Computed values of density and volume per atom for crystals of space group C2/m that contain oxygen

Using PBEsol in VASP, the density and volume per atom were calculated for 15 crystals of space group C2/m that contain oxygen, and these values make up the table below. The mean atomic mass in the table is not a result of the calculations, since it follows directly from the chemical formula.

| crystal | density (g/cm³) | volume per atom (Å³) | mean atomic mass (u) |
|---|---|---|---|
| LiTaO3 | 6.562 | 11.94 | 47 |
| Mg4ZrTiO8 | 3.844 | 11.24 | 26 |
| Al3GaCu4O8 | 5.430 | 10.18 | 33 |
| AlGaCu2O4 | 5.721 | 10.44 | 36 |
| La4B2O5 | 7.037 | 14.10 | 60 |
| Sr2PtTeO6 | 6.199 | 15.91 | 59 |
| NaNiO2 | 4.823 | 9.78 | 28 |
| LaAlO3 | 5.057 | 14.05 | 43 |
| AlIn2FeO6 | 6.617 | 10.25 | 41 |
| Ti3SnO8 | 4.990 | 10.82 | 33 |
| ZrHf2NbO8 | 7.535 | 12.29 | 56 |
| NaMnO2 | 4.257 | 10.72 | 27 |
| AgSbO2 | 6.488 | 16.74 | 65 |
| BaZrAg2O4 | 5.915 | 17.84 | 64 |
| Bi4INO4 | 9.357 | 18.47 | 104 |

The density ranges from 3.844 g/cm³ for Mg4ZrTiO8, which has the lowest density, up to 9.357 g/cm³ for Bi4INO4, which has the highest density. The density and the mean atomic mass appear to be linked, since a higher density generally comes with a higher mean atomic mass in this set.

AlIn2FeO6 does not follow this trend, however: its density is higher than that of BaZrAg2O4 (6.617 g/cm³ against 5.915 g/cm³), yet its mean atomic mass, 41 u, is lower than the 64 u of BaZrAg2O4. The reason BaZrAg2O4 is less dense than AlIn2FeO6, despite its heavier atoms, lies entirely in the space they occupy. The volume per atom of BaZrAg2O4 is 17.84 Å³, compared with 10.25 Å³ for AlIn2FeO6, and because density equals mean atomic mass divided by volume per atom, this outweighs the difference in mass.